Lattice parameter a, density, maximum zone-centre phonon frequency without LO shift and minimum optical phonon frequency across crystals with the cubic perovskite structure

Let me start with what is in the table: 9 crystals with the cubic perovskite structure and their lattice parameter a, density, maximum zone-centre phonon frequency without LO shift and minimum optical phonon frequency, each value from a SevenNet calculation with SevenNet-l3i5.

| crystal | a (Å) | density (g/cm³) | max. phonon at Γ, no LO shift (cm⁻¹) | min. optical phonon at Γ (cm⁻¹) |
|---|---|---|---|---|
| KPbCl3 | 5.6964 | 3.17 | 126.9 | -50.83 |
| MgTiO3 | 3.8418 | 3.52 | 614.3 | -281.74 |
| KZnF3 | 4.1272 | 3.81 | 388.5 | 113.09 |
| CaTiO3 | 3.8881 | 3.84 | 554.5 | -142.41 |
| SrTiO3 | 3.9438 | 4.97 | 504.6 | -119.57 |
| BaTiO3 | 4.0348 | 5.90 | 454.9 | -236.00 |
| PbTiO3 | 3.9711 | 8.04 | 469.5 | -187.62 |
| NbPbO3 | 4.1164 | 8.29 | 470.9 | 45.10 |
| SnPbO3 | 4.1258 | 8.84 | 624.2 | -109.59 |

There's a trend here: go to a higher minimum optical phonon frequency and the lattice parameter a tends to be larger too. One exception is CaTiO3 against BaTiO3: CaTiO3 has the higher minimum optical phonon frequency (-142.41 cm⁻¹ against -236.00 cm⁻¹), yet its lattice parameter a is smaller, 3.8881 Å against 4.0348 Å. Split the table into the 5 crystals that contain titanium and the others, and the mean lattice parameter a is 3.9359 Å for the first group and 4.5164 Å for the second. Quick point about the phonon table. Negative entries stand for imaginary frequencies, so any row with one belongs to a structure that isn't stable in this arrangement.